**Computed density of states near the Fermi level, distance to the site's neighbours and change in volume per atom across point defects in crystals that contain aluminium**

Below are the density of states near the Fermi level, distance to the site's neighbours and change in volume per atom for 9 point defects in crystals that contain aluminium, calculated with PBEsol as implemented in VASP.

| crystal | crystal structure | defect | DOS within 0.4 eV of the Fermi level (states/eV per atom) | mean distance to neighbours (Å) | change in volume (%) |
|---|---|---|---|---|---|
| AlGa3PN3 | P3m1 | 8.33% Si | 0.11 | 1.839 | -0.49 |
| AlAuTe2 | R3m | Pb-doped, cell of 28 atoms | 0.16 | 3.101 | 1.62 |
| Zr2AlN | P6_3/mmc | 25% Hf | 0.36 | 2.209 | -1.14 |
| NbAl5 | R-3c | Zr-doped, cell of 36 atoms | 0.39 | 2.880 | 1.34 |
| Al6Ag | C2/m | 16.7% Pb | 0.39 | 3.191 | 16.85 |
| TaNb2Al12Mo | Pmmm | 8.33% Ge | 0.40 | 2.824 | -0.08 |
| AlMo3 | Pm-3n | Ga-doped, cell of 32 atoms | 0.43 | 2.752 | -0.06 |
| AlNi | CsCl type | Pd-doped, cell of 32 atoms | 0.45 | 2.574 | 0.50 |
| Nb3Al | Pm-3n | W-doped, cell of 32 atoms | 1.23 | 2.955 | -0.44 |

Crystals with a larger change in volume per atom tend to have a larger distance to the site's neighbours as well, though the trend is not strict. The trend breaks for Pd-doped AlNi relative to W-doped Nb3Al, where a larger change in volume per atom (0.50 % rather than -0.44 %) comes with a distance to the site's neighbours that is smaller, namely 2.574 Å rather than 2.955 Å. Looking at the change in volume per atom, the extremes are Al6Ag with 16.7% Pb at 16.85 % and Zr2AlN with 25% Hf at -1.14 %.